**Overview of crystals that contain vanadium with calculated densities of states near the Fermi level**

This table gives calculated values, not measured ones: the densities of states near the Fermi level of 8 crystals that contain vanadium, obtained with PBE in FLEUR MaX-R8.1. All calculations use structures relaxed beforehand with PBEsol. The calculations do not produce the mean atomic mass. It comes directly from the chemical formula.

| crystal | structure | mean atomic mass (u) | DOS within 0.2 eV of the Fermi level (states/eV per atom) |
|---|---|---|---|
| TaVBe2B2 | P-6m2 | 45.3 | 0.13 |
| VMn | CsCl type | 52.9 | 0.35 |
| VW2MoC4 | Pmm2 | 70.3 | 0.41 |
| TaVN | P4/nmm | 82.0 | 0.43 |
| TaVC2 | R-3m | 64.0 | 0.48 |
| ZrTaV2N4 | R-3m | 53.8 | 0.57 |
| VP | NiAs type | 41.0 | 0.60 |
| ZrTaV2Si4 | Pmmm | 60.8 | 0.61 |

The density of states near the Fermi level ranges from 0.13 states/eV per atom for TaVBe2B2 to 0.61 states/eV per atom for ZrTaV2Si4. The density of states near the Fermi level does not follow the mean atomic mass in any clear way here. The mean atomic mass hardly separates VMn (52.9 u) from ZrTaV2N4 (53.8 u), while the density of states near the Fermi level does: 0.35 states/eV per atom against 0.57 states/eV per atom.